## Work function and density of states near the Fermi level for a set of films with (010) faces

We report here the work function and density of states near the Fermi level of 11 films with (010) faces. Each value comes from an LDA calculation run in VASP 6.6.1. Before these calculations, all structures were relaxed with PBEsol.

| crystal | crystal structure | film | work function (eV) | DOS within 0.2 eV of the Fermi level (states/eV per atom) |
|---|---|---|---|---|
| SiC(010) | Cm | 7.2 Å | 4.934 | 0.2 |
| Si2GeC(010) | Cm | 5.1 Å | 5.312 | 0.4 |
| Rh2SiGe(010) | Pmc2_1 | 6.4 Å | 4.750 | 0.4 |
| PtIrSiGe(010) | P2_1/m | 3.6 Å | 4.813 | 0.5 |
| In2TlPb3(010) | – | 10 Å, Tl at the surface | 3.994 | 0.5 |
| ZrTiSi4(010) | Amm2 | 9.0 Å | 4.599 | 0.5 |
| ZrTiMo2C4(010) | C2/m | 7.7 Å | 4.109 | 0.6 |
| Ni8PtSi2Ge(010) | – | 10 Å, Pt at the surface | 5.257 | 0.7 |
| NbMo(010) | Cmmm | 13.6 Å | 4.775 | 0.8 |
| Al3CoRhRu(010) | Amm2 | 6.2 Å | 5.010 | 0.8 |
| WMo2(010) | Fmmm | 4.4 Å | 4.740 | 1.1 |

For these crystals, knowing the density of states near the Fermi level says little about the work function. The density of states near the Fermi level ranges from 0.2 states/eV per atom for SiC(010) to 1.1 states/eV per atom for WMo2(010).